For 7 films with (100) faces that contain sulfur, the minimum direct gap and surface energy were calculated with r2SCAN, using VASP. The results are given in the following table.

| crystal | crystal structure | film | minimum direct gap (eV) | surface energy (J/m²) |
|---|---|---|---|---|
| CdAg2SiS4(100) | I-42m | 5.5 Å | 2.79 | 0.6 |
| Zn2CdS3(100) | Cmc2_1 | 17.8 Å | 2.56 | 0.5 |
| Li2GePbS4(100) | I-42m | 16.2 Å | 2.38 | 0.5 |
| Cd5Se4S(100) | Imm2 | 6.5 Å | 1.93 | 0.4 |
| MgCdHg3S5(100) | Imm2 | 4.1 Å | 1.87 | 0.3 |
| CdHgS2(100) | Pca2_1 | 7.2 Å | 1.67 | 0.3 |
| InTlS2(100) | I4/mcm | 15.5 Å | 1.39 | 0.2 |

Among these crystals the surface energy is highest for CdAg2SiS4(100) (0.6 J/m²) and lowest for InTlS2(100) (0.2 J/m²). The data show that a larger minimum direct gap is usually found alongside a higher surface energy.